## Crystals of 5 elements: band gap, formation energy and effective hole mass

For 10 crystals of 5 elements, the band gap, formation energy and effective hole mass were calculated with PBEsol using VASP. The results are given below.

```
crystal,structure,band gap (eV),formation energy (eV/atom),hole mass (mₑ)
LaLuYAlO6,R3,4.0,-3.3465,2.682
Hg3Pb3TeSe2S3,P31m,0.3,-0.1791,0.590
Al3Ga5Te2Se2S4,P1,1.3,-0.5111,0.800
Al2Ga3InAsN5,P3,1.3,-0.6250,0.687
KLaTaBiO6,P4mm,1.5,-2.5279,0.777
NaLiTaNbS6,R3,0.8,-0.9444,1.020
Zn2Be2Te2SeS,P3m1,1.0,-0.4485,0.296
MgCd7Te2Se2S4,Pm,0.3,-0.5996,0.219
AlGaIn5BP8,Pm,0.5,-0.1649,0.168
Zr3Mn3Ir3SiGe2,Imm2,0.4,-0.4892,0.280
```

At 2.682 mₑ, the effective hole mass of LaLuYAlO6 is the largest in the set. That of AlGaIn5BP8, 0.168 mₑ, is the smallest. As a rule, though with exceptions, the crystals with a higher formation energy have a smaller effective hole mass. Hg3Pb3TeSe2S3 and MgCd7Te2Se2S4 run against this tendency: Hg3Pb3TeSe2S3 has the higher formation energy (-0.1791 eV/atom against -0.5996 eV/atom), yet its effective hole mass is larger (0.590 mₑ against 0.219 mₑ). The tendency also fails for Al3Ga5Te2Se2S4 relative to Al2Ga3InAsN5. With a higher formation energy of -0.5111 eV/atom compared with -0.6250 eV/atom, Al3Ga5Te2Se2S4 nevertheless shows a larger effective hole mass, 0.800 mₑ against 0.687 mₑ.